Density and volume per atom for crystals that contain aluminium

For 9 crystals that contain aluminium, the table shows density and volume per atom. These are results of PBE calculations run in VASP. The column of mean atomic mass needs no calculation, only the formula.

```
crystal   structure  density (g/cm³)  mean atomic mass (u)  volume per atom (Å³)
Al2H5         P-6m2              1.2                   8.4                  11.4
AlGa3Sb2     P6/mmm              3.7                  79.9                  35.5
NbAl2N3       P-6m2              4.2                  31.5                  12.5
Al3N           Cmmm              2.7                  23.7                  14.6
AlP       CsCl type              3.2                  29.0                  15.2
Al2O3         P-4m2              3.6                  20.4                   9.4
Al4GaRu2       C2/m              5.7                  54.3                  15.8
Zr5AlN6       P-6m2              6.7                  47.3                  11.7
Al4As3N       P-43m              3.7                  43.3                  19.4
```

A higher density tends to go with a higher mean atomic mass, though not in every case. Zr5AlN6 and AlGa3Sb2 are an exception. The density of Zr5AlN6, 6.7 g/cm³, exceeds that of AlGa3Sb2, 3.7 g/cm³, yet the mean atomic mass of Zr5AlN6 is lower: 47.3 u against 79.9 u. More room per atom makes AlGa3Sb2 less dense than Zr5AlN6: 35.5 Å³, compared with 11.7 Å³. That outweighs the greater mean atomic mass of AlGa3Sb2, since density is mean atomic mass divided by volume per atom. The density ranges from 1.2 g/cm³ for Al2H5 to 6.7 g/cm³ for Zr5AlN6. As a rule, PBE overestimates volumes slightly and hence underestimates densities.